The values below are calculated with PBEsol in VASP and cover the work function and mean nearest-neighbour distance of 18 films that contain rhodium.

| crystal | crystal structure | film | work function (eV) | mean nearest-neighbour distance (Å) |
|---|---|---|---|---|
| Rh7Sn2Pb5(10-10) | – | 11 Å, Sn at the surface | 4.35 | 2.6930 |
| Al3Rh(111) | Cu3Au type | 4.4 Å | 4.74 | 2.6754 |
| PdRh(110) | P4/mmm | 5.8 Å | 5.11 | 2.6487 |
| RhW(100) | Pmma | 11.0 Å | 4.99 | 2.6429 |
| MgRh(110) | – | 11 Å, Rh at the surface | 4.37 | 2.6387 |
| RhSn(001) | P2_13 | 5.1 Å | 4.46 | 2.6253 |
| RhTe2(10-10) | CdI2 type | 16.9 Å | 4.64 | 2.5963 |
| Mg5Ni2Rh3(110) | – | 11 Å, Ni at the surface | 3.83 | 2.5738 |
| Cu6RhSn(0001) | – | 8 Å, Rh at the surface | 4.92 | 2.5616 |
| BaRh2As2(101) | I4/mmm | 7.7 Å | 3.82 | 2.5606 |
| Al2RhIr(110) | P4/mmm | 6.3 Å | 4.97 | 2.5443 |
| Al2Fe3Rh5(110) | – | 10 Å, Al at the surface | 4.88 | 2.5335 |
| FeRh(110) | – | 10 Å, Fe at the surface | 4.91 | 2.5317 |
| Ti2Rh2BiAs(110) | – | 8 Å, Bi at the surface | 4.16 | 2.5011 |
| LiRh2As(110) | Heusler | 8.3 Å | 4.14 | 2.4841 |
| Al7Pt2Rh2(001) | – | 9 Å, Pt at the surface | 4.72 | 2.4198 |
| Rh3Si2(0001) | P-3m1 | 5.0 Å | 4.58 | 2.3825 |
| Rh2P(111) | antifluorite | 15.8 Å | 4.79 | 2.3637 |

The mean nearest-neighbour distance ranges from 2.3637 Å for Rh2P(111) to 2.6930 Å for Rh7Sn2Pb5(10-10). We find no clear connection between the work function and the mean nearest-neighbour distance of these crystals.